The table lists the volume per atom and density of 12 crystals of space group Pmma, calculated with WC in SIESTA 5.4.2. The column for mean atomic mass reflects only the formula of each crystal, not any calculated property.

```
crystal,volume per atom (Å³),density (g/cm³),mean atomic mass (u)
In4Bi3Sb,29.46,8.51,151.0
AuTe2I,30.16,7.97,144.8
AlAg,16.46,6.80,67.4
ZrTiGe2,17.45,6.76,71.1
Ba2SO,25.40,5.27,80.7
SiSn,27.15,4.49,73.4
Sr2SO,21.51,4.31,55.8
SiGe,21.69,3.86,50.4
Si3Sn,23.32,3.61,50.7
Si3Ge,21.06,3.09,39.2
Ca2SO,17.96,2.96,32.1
Si3C,15.34,2.61,24.1
```

AuTe2I shows the largest volume per atom in the table (30.16 Å³), while Si3C shows the smallest volume per atom (15.34 Å³). Where the mean atomic mass is higher, the volume per atom is usually larger too. Take ZrTiGe2 and SiGe. The mean atomic mass of ZrTiGe2 is higher, 71.1 u against 50.4 u, but its volume per atom, 17.45 Å³, is smaller than that of SiGe, 21.69 Å³. The volume per atom increases steadily down the group in the series Ca2SO 17.96 Å³, Sr2SO 21.51 Å³, Ba2SO 25.40 Å³.